Table entries give the density and volume per atom for 11 crystals of space group I4_1/amd. These values come from r2SCAN calculations carried out in VASP. The column of mean atomic masses is derived from the formula, not from the calculations.

\begin{tabular}{lrrr}
\hline
crystal & mean atomic mass (u) & density (g/cm³) & volume per atom (Å³) \\
\hline
Te & 127.60 & 6.6 & 32.0 \\
Br & 79.90 & 4.4 & 30.1 \\
SnSe2 & 92.22 & 5.3 & 29.1 \\
Al & 26.98 & 2.4 & 18.7 \\
Ga & 69.72 & 6.2 & 18.7 \\
W & 183.84 & 17.5 & 17.4 \\
Si & 28.09 & 3.1 & 15.2 \\
Ru & 101.07 & 11.0 & 15.2 \\
Fe & 55.84 & 7.1 & 13.1 \\
Ni & 58.69 & 8.4 & 11.6 \\
TiO2 & 26.62 & 3.9 & 11.4 \\
\hline
\end{tabular}

Crystals with a higher mean atomic mass tend to have a higher density as well. The tendency does not hold for Br and Fe. Of the two, Br has the higher mean atomic mass, at 79.90 u compared with 55.84 u. Its density, however, is lower: 4.4 g/cm³ compared with 7.1 g/cm³. Heavier atoms do not make Br denser than Fe. The atoms of Br occupy more room, 30.1 Å³ per atom compared with 13.1 Å³. Because density is mean atomic mass over volume per atom, the larger volume leads to the lower density. SnSe2 and Ni form a second exception. SnSe2 has the higher mean atomic mass of the two, at 92.22 u against 58.69 u. Its density, however, is lower than that of Ni, at 5.3 g/cm³ against 8.4 g/cm³. The heavier atoms of SnSe2 would, taken alone, make it denser than Ni. Its atoms, however, take up more room. The volume per atom is 29.1 Å³ for SnSe2 and 11.6 Å³ for Ni. Since density is mean atomic mass over volume per atom, this difference decides the outcome.